### Table of elastic constant C11, Young's modulus and volume per atom for crystals that contain rhenium

The table below gives the elastic constant C11, Young's modulus and volume per atom for 17 crystals that contain rhenium, all of them calculated with MACE-MPA-0 in MACE.

```
crystal	structure	C11 (GPa)	Young's modulus (GPa)	volume per atom (Å³)
Fe3ReN	Pm-3m	352.8	279	10.6
Li2ReMoO6	R-3	224.7	165	11.0
Ca2LiReO6	Fm-3m	154.9	114	11.6
Ni4Re	I4/m	377.0	319	11.7
Na2ReMoO6	R-3	202.6	115	12.0
Sr2TiReO6	Fm-3m	295.3	199	12.6
Sr2MgReO6	Fm-3m	213.7	172	12.8
Mn2ReSnC	P4/mmm	190.8	164	12.8
TiFeNiRe	P4mm	201.6	127	13.1
CsGaRe2O6	P4/mmm	218.0	154	13.8
ReW2O9	P-3m1	345.5	282	14.1
CrRe2	P-3m1	350.1	176	14.2
ScTaZnRe	F-43m	233.6	175	16.4
YTaZnRe	F-43m	192.0	115	17.8
CdRe3Ge2	P6/mmm	252.4	149	18.2
Sr2MgReS6	Fm-3m	91.9	18	22.4
CsReS4	I4_1/amd	17.3	13	34.5
```

As a rule, though not without exception, a crystal with a higher Young's modulus also has a higher elastic constant C11 here. An exception is Sr2MgReO6: its Young's modulus of 172 GPa is higher than that of CdRe3Ge2 (149 GPa), but its elastic constant C11 is lower, 213.7 GPa compared with 252.4 GPa.

I also find the opposite behaviour for Mn2ReSnC and Na2ReMoO6, where the higher Young's modulus belongs to Mn2ReSnC (164 GPa, compared with 115 GPa for Na2ReMoO6) but the elastic constant C11 of Mn2ReSnC, 190.8 GPa, is lower than the 202.6 GPa obtained for Na2ReMoO6. At 377.0 GPa, the elastic constant C11 of Ni4Re is the highest in the table. The lowest elastic constant C11, 17.3 GPa, belongs to CsReS4.